Below are 8 crystals of space group Cmmm. Their volume per atom, band gap and effective electron mass come from calculations with PBEsol in VASP.

<table>
<tr><th>crystal</th><th>volume per atom (Å³)</th><th>band gap (eV)</th><th>electron mass (mₑ)</th></tr>
<tr><td>Li2YTe2F</td><td>26.136</td><td>0.40</td><td>0.317</td></tr>
<tr><td>Na2YTe2F</td><td>27.842</td><td>0.84</td><td>0.331</td></tr>
<tr><td>K2YTe2F</td><td>30.436</td><td>0.92</td><td>0.332</td></tr>
<tr><td>AgSbF4</td><td>17.200</td><td>1.26</td><td>0.804</td></tr>
<tr><td>SrMgC4</td><td>16.680</td><td>1.71</td><td>0.491</td></tr>
<tr><td>CaLi4Ta4PbO14</td><td>11.764</td><td>2.09</td><td>0.426</td></tr>
<tr><td>BaSrHf2O6</td><td>13.930</td><td>3.51</td><td>0.466</td></tr>
<tr><td>Mg3ZnF8</td><td>11.089</td><td>5.42</td><td>0.534</td></tr>
</table>

Of all the crystals, AgSbF4 has the largest effective electron mass (0.804 mₑ). Li2YTe2F has the smallest effective electron mass (0.317 mₑ). In most cases, a larger band gap goes with a larger effective electron mass. There may be exceptions. An exception is BaSrHf2O6. Its band gap is larger than that of AgSbF4, at 3.51 eV against 1.26 eV. Its effective electron mass is smaller, though, at 0.466 mₑ against 0.804 mₑ.